Below, 8 crystals of space group R-3m are compared by their density of states near the Fermi level and density, each calculated with RPBE as implemented in SIESTA.

```
crystal  DOS within 0.2 eV of the Fermi level (states/eV per atom)  density (g/cm³)
Al2PN                                                          0.2              3.3
Ti2SiC                                                         0.5              4.2
NiAg2O2                                                        0.5              7.9
NiRu                                                           1.5             10.4
RuMo                                                           1.1             10.9
Hf3NbN4                                                        0.3             12.1
AgAu4                                                          0.3             15.9
CuAu4                                                          0.3             16.0
```

No obvious connection between the density and the density of states near the Fermi level emerges from these values. At one end of the range sits CuAu4, with a density of 16.0 g/cm³. At the other end is Al2PN, with 3.3 g/cm³.